### The volume per atom and density of crystals of space group P4/nmm that contain chlorine, as calculated

For 8 crystals of space group P4/nmm that contain chlorine, the volume per atom and density were calculated with PBE, using the unnamed plane-wave code, and are collected in the following table. The mean atomic mass in the table was not calculated but follows from the formula of each crystal.

| crystal | volume per atom (Å³) | mean atomic mass (u) | density (g/cm³) |
|---|---|---|---|
| TaPtCl | 17.25 | 137.2 | 13.2 |
| CsGaCl | 43.19 | 79.4 | 3.1 |
| Mo2Cl | 19.40 | 75.8 | 6.5 |
| NbCl | 18.54 | 64.2 | 5.8 |
| Ge2Cl | 21.80 | 60.2 | 4.6 |
| RuH2Cl | 18.01 | 34.6 | 3.2 |
| CaClF | 17.70 | 31.5 | 3.0 |
| KNaHCl | 24.53 | 24.6 | 1.7 |

The highest density in the table is found for TaPtCl (13.2 g/cm³), and the lowest for KNaHCl (1.7 g/cm³). The density and the mean atomic mass broadly rise together: the crystals with a higher density mostly have a higher mean atomic mass. Against this tendency, NbCl has a higher density than CsGaCl (5.8 g/cm³ against 3.1 g/cm³) and still a lower mean atomic mass (64.2 u against 79.4 u). Although the atoms of CsGaCl are heavier, it is the less dense of the two because they take up more room, with a volume per atom of 43.19 Å³ against 18.54 Å³ for NbCl. Density is the mean atomic mass divided by the volume per atom, so the larger volume outweighs the extra mass.